### Table of lattice parameter a and density for crystals of space group P-43m that contain antimony

Below are the lattice parameter a and density of 10 crystals of space group P-43m that contain antimony. They were calculated with PET-MAD-S 1.6+D3(BJ). The program was UPET. The mean atomic mass is fixed by the composition. It was not calculated.

<table>
<tr><th>crystal</th><th>mean atomic mass (u)</th><th>a (Å)</th><th>density (g/cm³)</th></tr>
<tr><td>In4SbAs3</td><td>100.73</td><td>6.1802</td><td>5.7</td></tr>
<tr><td>Ga3InSb4</td><td>101.38</td><td>6.2082</td><td>5.6</td></tr>
<tr><td>Al3GaSb4</td><td>79.71</td><td>6.1407</td><td>4.6</td></tr>
<tr><td>AlGa3Sb4</td><td>90.40</td><td>6.1158</td><td>5.2</td></tr>
<tr><td>B4SbP3</td><td>32.24</td><td>4.6927</td><td>4.1</td></tr>
<tr><td>B4Sb3P</td><td>54.94</td><td>5.0391</td><td>5.7</td></tr>
<tr><td>Al4SbAs3</td><td>56.81</td><td>5.7800</td><td>3.9</td></tr>
<tr><td>Al4Sb3P</td><td>63.02</td><td>5.9710</td><td>3.9</td></tr>
<tr><td>Al4SbP3</td><td>40.33</td><td>5.6256</td><td>3.0</td></tr>
<tr><td>In4Sb3As</td><td>112.44</td><td>6.3959</td><td>5.7</td></tr>
</table>

Crystals with a higher mean atomic mass mostly have a larger lattice parameter a as well. AlGa3Sb4 and Al3GaSb4 go against this tendency. The mean atomic mass of AlGa3Sb4 is higher, at 90.40 u against 79.71 u. Yet its lattice parameter a is smaller, at 6.1158 Å against 6.1407 Å. 4 crystals in the table contain phosphorus. Their mean lattice parameter a is 5.3321 Å. The mean for the other crystals is 6.1368 Å. In4Sb3As has the largest lattice parameter a in the table, at 6.3959 Å. B4SbP3 has the smallest, at 4.6927 Å.